Calculated elastic constant C12, minimum optical phonon frequency and Debye temperature for crystals of space group R-3m that contain oxygen

This brief covers 12 crystals of space group R-3m that contain oxygen. Their elastic constant C12, minimum optical phonon frequency and Debye temperature were calculated with SevenNet-0, run in SevenNet.

| crystal | C12 (GPa) | min. optical phonon at Γ (cm⁻¹) | elastic Debye temperature (K) |
|---|---|---|---|
| AlAuO2 | 93 | 100.75 | 369.59 |
| NaBiO2 | 41 | 30.26 | 275.05 |
| KAsO2 | 71 | -301.42 | 434.89 |
| Zr4HfC2O3 | 186 | 34.82 | 334.96 |
| Rb2Al2SO3 | 57 | -113.60 | 367.07 |
| Rb2PbSeSO6 | 23 | 25.81 | 179.12 |
| AlCuO2 | 74 | -118.93 | 576.77 |
| Na2Sn2O3 | 22 | -154.35 | 239.30 |
| Zr2CO | 148 | 146.91 | 491.06 |
| KSbO2 | 36 | -195.32 | 318.38 |
| KBiO2 | 36 | -40.83 | 277.07 |
| Zn2AlIn3O8 | 111 | 71.51 | 437.96 |

Values of elastic constant C12 range from 22 GPa for Na2Sn2O3 to 186 GPa for Zr4HfC2O3. Where the Debye temperature is higher, the elastic constant C12 is mostly higher too. Compare AlCuO2 with Zr4HfC2O3: the Debye temperature is 576.77 K against 334.96 K, so higher for AlCuO2, while the elastic constant C12 of AlCuO2 is lower, 74 GPa against 186 GPa.

The table gives phonon frequencies. Imaginary frequencies appear as negative values and show that the structure is not stable in this form.